**Table of volume per atom and density for crystals that contain titanium**

Calculated volume per atom and density of 16 crystals that contain titanium (PBEsol, VASP 6.6.1). The formula alone gives the mean atomic mass. It is not a calculated result.

\begin{tabular}{lrrrr}
\hline
crystal & structure & mean atomic mass (u) & volume per atom (Å³) & density (g/cm³) \\
\hline
CsTiI3 & cubic perovskite & 112.3 & 36.95 & 5.0 \\
Ti2TaAl2W3 & C2 & 110.3 & 15.70 & 11.7 \\
TiRe3Te4S4 & R3m & 103.8 & 21.49 & 8.0 \\
Ti2TaMo3 & P4/mmm & 94.1 & 15.67 & 10.0 \\
HfTiO & P2/m & 80.8 & 13.47 & 10.0 \\
TiPbBi2O6 & Pmm2 & 76.9 & 16.82 & 7.6 \\
TiNiIr2Si4 & Pm & 75.4 & 13.74 & 9.1 \\
TiSn3Se4S4 & Cm & 70.7 & 23.99 & 4.9 \\
TiTa2NbN4 & P2/m & 69.8 & 10.23 & 11.3 \\
Ti3TaSi3Ge & Pmm2 & 60.2 & 14.85 & 6.7 \\
ZrHfTi2Nb2N6 & C2 & 52.9 & 10.51 & 8.4 \\
TiWO4 & Pmmm & 49.3 & 10.81 & 7.6 \\
ZrTiCN & R3m & 41.3 & 10.97 & 6.2 \\
TiGe2O6 & C2 & 32.1 & 15.24 & 3.5 \\
TiBN2Cl & I-4m2 & 24.4 & 11.82 & 3.4 \\
Li8TiSnO8 & Amm2 & 19.4 & 10.20 & 3.2 \\
\hline
\end{tabular}

A larger volume per atom tends to go with a higher mean atomic mass, with some exceptions. Compared with TiTa2NbN4, TiGe2O6 has the larger volume per atom (15.24 Å³ against 10.23 Å³), yet its mean atomic mass of 32.1 u is lower than the 69.8 u of TiTa2NbN4. TiSn3Se4S4 and Ti2TaMo3 also depart from the tendency: the volume per atom of TiSn3Se4S4 is larger (23.99 Å³ against 15.67 Å³), but its mean atomic mass is lower (70.7 u against 94.1 u). Although TiTa2NbN4 and Li8TiSnO8 have almost equal volume per atom (10.23 Å³, 10.20 Å³), the mean atomic mass is 69.8 u for TiTa2NbN4 and 19.4 u for Li8TiSnO8.